Values of net spin moment per atom, density of states near the Fermi level, formation energy and density are given for 12 crystals that contain iridium. All were calculated with PBE in VASP.

```
crystal     structure  net moment per atom (μB)  DOS within 0.2 eV of the Fermi level (states/eV per atom)  formation energy (eV/atom)  density (g/cm³)
Al5Co2Ir3        C2/m                      0.04                                                       0.38                     −0.8042           10.593
Co3IrSi4           Pm                      0.06                                                       0.41                     −0.5679            8.096
Zr2VIr3Si3       Amm2                      0.16                                                       0.55                     −0.9402           10.654
VFeIrGe         F-43m                      0.48                                                       0.77                     −0.2166           11.565
Cs2IrI3Cl3        R3m                      0.11                                                       0.82                     −1.0409            4.401
NiCu3Ir2        P-3m1                      0.19                                                       1.01                      0.0489           13.564
Fe5Rh4Ir         P4/m                      2.11                                                       1.04                     −0.0146           10.761
NdAuIrSi3       P-6m2                      0.57                                                       1.07                     −0.4023            9.738
CoIr2Ru          C2/m                      0.34                                                       1.16                      0.0309           16.730
FeNi2Ir          Pmm2                      1.05                                                       1.18                     −0.0455           12.508
Co2Ir            C2/c                      1.14                                                       1.31                      0.0139           14.079
Co3Ir            Cmmm                      1.31                                                       1.35                      0.0373           12.771
```

Where the density of states near the Fermi level is higher, the net spin moment per atom is mostly larger as well. Against the trend, FeNi2Ir, although its density of states near the Fermi level (1.18 states/eV per atom) is higher than that of Fe5Rh4Ir (1.04 states/eV per atom), has a net spin moment per atom of 1.05 μB, which is smaller than the 2.11 μB of Fe5Rh4Ir. Density of states near the Fermi level: 1.01 states/eV per atom (NiCu3Ir2) against 0.77 states/eV per atom (VFeIrGe). Net spin moment per atom: 0.19 μB (NiCu3Ir2) against 0.48 μB (VFeIrGe). Here too the density of states near the Fermi level of NiCu3Ir2 is higher and its net spin moment per atom is smaller, contrary to the tendency. For the 3 entries that contain iron, the mean net spin moment per atom is 1.21 μB, compared with 0.44 μB for all other entries.